# Poisson's ratio, elastic constant C44 and elastic constant C13 of crystals that contain cobalt

The table below lists the Poisson's ratio, elastic constant C44 and elastic constant C13 of 14 crystals that contain cobalt, calculated with MEAM in LAMMPS.

| crystal | structure | Poisson's ratio | C44 (GPa) | C13 (GPa) |
|---|---|---|---|---|
| Fe9Co5Ni2 | P4/mmm | 0.35 | 143 | 191 |
| CoNi | P4/mmm | 0.30 | 132 | 168 |
| Co5Pd | P4/mmm | 0.30 | 119 | 160 |
| Fe2CoNi | I-4m2 | 0.35 | 100 | 168 |
| MnFeCo3Ni3 | P4mm | 0.32 | 93 | 150 |
| Mn2Co3Ni3 | P-4m2 | 0.33 | 87 | 148 |
| CoCu2 | I4/mmm | 0.33 | 79 | 136 |
| FeCo4Ni3 | P3m1 | 0.32 | 77 | 138 |
| Mn2Fe3Co3 | R-3m | 0.35 | 59 | 105 |
| Co2Cu | CdI2 type | 0.34 | 59 | 137 |
| Fe3Co2Ni | P-3m1 | 0.36 | 57 | 108 |
| CoCu | R-3m | 0.35 | 57 | 147 |
| CrCo3 | R-3m | 0.36 | 55 | 155 |
| MnCo3 | R-3m | 0.40 | 45 | 107 |

In terms of elastic constant C13, Fe9Co5Ni2 comes out on top with 191 GPa, and Mn2Fe3Co3 at the bottom with 105 GPa. Elastic constant C13 and elastic constant C44 follow each other loosely: the crystals with a higher elastic constant C13 are mostly those with a higher elastic constant C44. A counterexample is given by CrCo3 and CoCu2. Although CrCo3 has the higher elastic constant C13 (155 GPa against 136 GPa), a lower elastic constant C44 is obtained for it (55 GPa against 79 GPa). Averaged over the 4 crystals that contain manganese, the elastic constant C13 comes to 128 GPa, while the other crystals give a mean of 151 GPa.